Density and volume per atom across elemental crystals

Each row is one of 12 elemental crystals. The columns give density and volume per atom. Every value was calculated with revPBE+D4, using VASP 6.6.1.

| crystal | density (g/cm³) | volume per atom (Å³) |
|---|---|---|
| I (Fmmm) | 5.8 | 36.2 |
| Te (P3_121) | 6.8 | 31.4 |
| Sb (Pm-3m) | 7.1 | 28.5 |
| Cl (Cmce) | 2.2 | 27.0 |
| Ge (P4/mmm) | 4.8 | 24.9 |
| Se (P3_121) | 5.6 | 23.4 |
| Mg (hcp) | 1.7 | 23.2 |
| Si (diamond) | 2.4 | 19.6 |
| Ti (hcp) | 4.6 | 17.3 |
| Al (bcc) | 2.8 | 15.9 |
| W (bcc) | 19.3 | 15.8 |
| Re (hcp) | 21.1 | 14.6 |

In this set, the volume per atom does not follow the density in any clear way. Density is the mean atomic mass divided by the volume per atom. With mass in u and volume in Å³, multiplying by 1.6605 gives g/cm³. Re has the highest density in the table: 21.1 g/cm³. Mg has the lowest: 1.7 g/cm³.